For 18 crystals that contain magnesium, the table gives the band gap, density and mean nearest-neighbour distance as obtained from BEEF-vdW calculations carried out with VASP 6.6.1. The mean atomic mass in the table is not a result of the calculations but follows directly from the chemical formula.

| crystal | structure | band gap (eV) | density (g/cm³) | mean atomic mass (u) | mean nearest-neighbour distance (Å) |
|---|---|---|---|---|---|
| MgBePb2As4 | I-4 | 0.000 | 5.66 | 93.4 | 2.462 |
| MgCdPb2P4 | I-4 | 0.000 | 5.03 | 84.4 | 2.595 |
| MgAg2SiSe4 | I-42m | 0.728 | 4.58 | 73.0 | 2.456 |
| MgZn7Si4 | P-43m | 0.000 | 4.58 | 49.5 | 2.579 |
| MgCu2SiSe4 | I-42m | 0.724 | 4.46 | 61.9 | 2.400 |
| MgCdGe2P4 | I-4 | 1.215 | 3.66 | 50.7 | 2.416 |
| MgZn3C4N8 | R-3m | 2.061 | 3.53 | 23.8 | 1.478 |
| Mg2TeSe | I-42d | 2.344 | 3.44 | 63.8 | 2.669 |
| MgZnSi | half-Heusler | 0.000 | 3.40 | 39.3 | 2.652 |
| MgCdSi2P4 | I-4 | 1.709 | 3.06 | 39.6 | 2.344 |
| Mg2ZnC3N6 | C2/m | 2.973 | 2.89 | 19.5 | 1.479 |
| MgO | R3m | 3.602 | 2.73 | 20.2 | 1.997 |
| Mg3ZnSi2 | Pn-3m | 0.000 | 2.63 | 32.4 | 2.711 |
| Mg2C | antifluorite | 0.781 | 2.47 | 20.2 | 2.365 |
| Mg7Zn | P-6m2 | 0.000 | 2.25 | 29.4 | 3.107 |
| Mg2C3 | Pnnm | 1.786 | 2.20 | 16.9 | 1.681 |
| Mg2Si | antifluorite | 0.376 | 1.99 | 25.6 | 2.751 |
| MgS | P4_2/mnm | 3.547 | 1.94 | 28.2 | 2.447 |

Of the crystals listed, Mg7Zn has the largest mean nearest-neighbour distance, 3.107 Å, and MgZn3C4N8 the smallest, 1.478 Å. The mean nearest-neighbour distance and the band gap run roughly against each other: a larger mean nearest-neighbour distance usually comes with a smaller band gap. An exception is found in Mg2TeSe and MgCu2SiSe4, where the crystal with the larger mean nearest-neighbour distance, Mg2TeSe (2.669 Å against 2.400 Å), has the larger band gap, 2.344 eV against 0.724 eV. MgAg2SiSe4 and MgS have nearly the same mean nearest-neighbour distance (2.456 Å and 2.447 Å), but clearly different values of band gap, 0.728 eV and 3.547 eV.